# Calculated effective hole masses of crystals that contain silicon

The table lists the effective hole masses of 13 crystals that contain silicon, calculated with GLLB-SC in GPAW. The crystal structures were relaxed beforehand with PBEsol. The mean atomic mass in the table is fixed by the formula of each crystal, so no calculation is needed for it.

```
crystal	structure	mean atomic mass (u)	hole mass (mₑ)
Si2Ge3Sn	Imm2	65.5	0.1
Mg3ZnSi4As8	P1	53.1	0.3
Si3GeO8	Pmmm	23.7	1.5
Mg2SiGeN4	Pc	25.7	2.1
Si3Ge5Sn2	C2	68.5	0.1
GeSiC2	P3m1	31.2	0.5
HfSi2GeO8	Imm2	36.3	1.9
Si2Ge3Sn	C222_1	65.5	0.1
ZrSi3GeSnN8	R3m	34.2	0.5
ZnCdSiTe4	Ama2	102.3	0.4
HfSiC2	P6_3mc	57.6	0.6
SnSiO4	Cmmm	35.1	1.6
ZrSiC2	R3m	35.8	0.9
```

On the whole, the mean atomic mass and the effective hole mass move in opposite directions: where the mean atomic mass is higher, the effective hole mass is mostly smaller. Compare HfSi2GeO8 with GeSiC2: the mean atomic mass is higher for HfSi2GeO8 (36.3 u) than for GeSiC2 (31.2 u), while the effective hole mass of HfSi2GeO8 (1.9 mₑ) is larger than that of GeSiC2 (0.5 mₑ). This is an exception to the tendency. The mean atomic mass of HfSi2GeO8 (36.3 u) is close to that of ZrSiC2 (35.8 u). Their effective hole mass, however, differs clearly, at 1.9 mₑ against 0.9 mₑ. Among the crystals, 3 contain oxygen. Their mean effective hole mass is 1.7 mₑ, while the other crystals have a mean of 0.6 mₑ. The calculations say nothing about whether all of these crystals can be made. Some of them have so far only been described on paper.